**Oxygen vacancies: defect formation energy and density of states near the Fermi level**

Below are the defect formation energy and density of states near the Fermi level of 11 oxygen vacancies. The values come from r2SCAN calculations done in VASP 6.6.1, not from measurement.

| crystal | crystal structure | defect | defect formation energy (eV) | DOS within 0.4 eV of the Fermi level (states/eV per atom) |
|---|---|---|---|---|
| Ba2YCu3O8 | P4/mmm | O vacancy (site 3 of 3), cell of 27 atoms | 0.0 | 0.3 |
| Na3InO2 | Pmmm | O vacancy (next to 2 In and 4 Na), cell of 23 atoms | 1.5 | 0.2 |
| Ag2P2O7 | C2/m | O vacancy (site 2 of 3), cell of 32 atoms | 3.0 | 0.3 |
| TiRuO4 | P-42_1m | O vacancy (next to 1 Ru and 2 Ti), cell of 23 atoms | 3.2 | 0.4 |
| CaPd3O4 | Pm-3n | O vacancy, cell of 31 atoms | 3.4 | 0.2 |
| ReWO6 | Cmmm | O vacancy (site 6 of 6), cell of 23 atoms | 4.1 | 0.3 |
| TiIr2WO8 | Immm | O vacancy (next to 2 Ir and 1 W), cell of 23 atoms | 4.2 | 0.3 |
| RuWO4 | Cmmm | O vacancy (next to 2 Ru and 1 W), cell of 23 atoms | 4.5 | 0.4 |
| TiNbRu2O8 | Cmmm | O vacancy (next to 1 Nb, 1 Ru and 1 Ti), cell of 23 atoms | 4.5 | 0.3 |
| Ti6NO2 | P-31m | O vacancy, cell of 26 atoms | 5.8 | 0.6 |
| YWO4 | Cmmm | O vacancy (3-fold site), cell of 23 atoms | 6.1 | 0.2 |

In this table, the density of states near the Fermi level and the defect formation energy show no clear relation. The defect formation energy ranges from 0.0 eV for the O vacancy in Ba2YCu3O8 to 6.1 eV for the O vacancy in YWO4. The defects are neutral, and their energies are for atoms exchanged with the pure elements.